Below are the shear modulus, mean nearest-neighbour distance, bulk modulus and longitudinal speed of sound of 13 crystals of space group Pm that contain germanium. Each value was computed with MACE-MPA-0 in MACE 0.3.16.

| crystal | shear modulus (GPa) | mean nearest-neighbour distance (Å) | bulk modulus (GPa) | longitudinal speed of sound (km/s) |
|---|---|---|---|---|
| CdGeH2O4 | 55.7 | 1.42 | 108.73 | 5.757 |
| Hf2SiGeO8 | 109.9 | 1.91 | 210.07 | 6.864 |
| ZnCd2CuGe2O8 | 36.8 | 2.00 | 72.80 | 4.349 |
| Co2NiPdSi3Ge | 71.7 | 2.30 | 167.21 | 6.085 |
| Ni2Ru2Si3Ge | 87.1 | 2.39 | 161.04 | 6.118 |
| CoPd3Si2Ge2 | 54.9 | 2.41 | 137.89 | 5.078 |
| CoPd5Si2Ge | 53.9 | 2.41 | 166.65 | 5.049 |
| Pt5IrSiGe2 | 30.2 | 2.46 | 172.13 | 3.634 |
| Pd3PtSi3Ge | 56.5 | 2.46 | 143.83 | 4.895 |
| Ti5Ni4Pt4Ge3 | 37.5 | 2.50 | 140.88 | 4.273 |
| HfTa3Si3Ge | 87.2 | 2.54 | 178.08 | 5.068 |
| ZrTa2NbSi3Ge | 65.0 | 2.57 | 144.13 | 5.153 |
| Zr3HfSi3Ge | 97.8 | 2.61 | 144.52 | 6.215 |

Here the mean nearest-neighbour distance and the longitudinal speed of sound do not vary together in any recognizable way. The mean nearest-neighbour distance is largest for Zr3HfSi3Ge (2.61 Å) and smallest for CdGeH2O4 (1.42 Å).